Here are 15 crystals of space group P2_1/c that contain oxygen with their formation energy and band gap. These values come from PBE calculations run in Quantum ESPRESSO 7.5.

```
crystal    formation energy (eV/atom)  band gap (eV)
TiTaO4                         −2.854           0.00
LiMoP2O8                       −2.078           0.22
HfGeO4                         −2.487           2.41
Hg3Cl2O2                       −0.435           0.36
TiSnO4                         −2.155           1.84
Ba2Bi2O5                       −1.904           2.14
WMoO4                          −1.868           0.00
ScAl2GaO6                      −2.635           2.62
TiO2                           −2.996           2.35
TiGeO4                         −2.271           1.50
VWO4                           −2.114           0.00
TaAsO                          −1.229           0.00
HfTaO4                         −2.949           0.00
Li2ZnO2                        −1.600           2.36
ZrGeO4                         −2.393           2.39
```

If you compare the formation energy column with the band gap column, there is no clear pattern between them in this set. The mean band gap is 0.00 eV for the 3 crystals that contain tantalum and 1.52 eV for all the others. In TiGeO4 1.50 eV, ZrGeO4 2.39 eV, HfGeO4 2.41 eV, one element is replaced by heavier members of the same group, and each step gives a larger value of the band gap.